This table gives calculated values of the formation energy and elastic constant C11 for 10 crystals of two elements, with every calculation done in GPAW at the PBE level.

```
crystal     structure  formation energy (eV/atom)  C11 (GPa)
YZn         CsCl type                     -0.3626         91
Cu2Ru    antifluorite                      0.8854        127
LaSn3      Cu3Au type                     -0.5672         82
NaGa3           Fm-3m                     -0.0126         36
GaH3            Fd-3m                      0.2717         64
AgHg        CsCl type                      0.0653         60
SnS         rock salt                     -0.4106        130
ZrHf3           P-6m2                     -0.0036        176
FePt        CsCl type                     -0.0533        114
WSe3        ReO3 type                      0.2025        170
```

Comparing the elastic constant C11 with the formation energy, no clear relation between the two can be seen for these crystals. At 176 GPa, the elastic constant C11 of ZrHf3 is the highest in the table, whereas NaGa3 has the lowest elastic constant C11, with 36 GPa.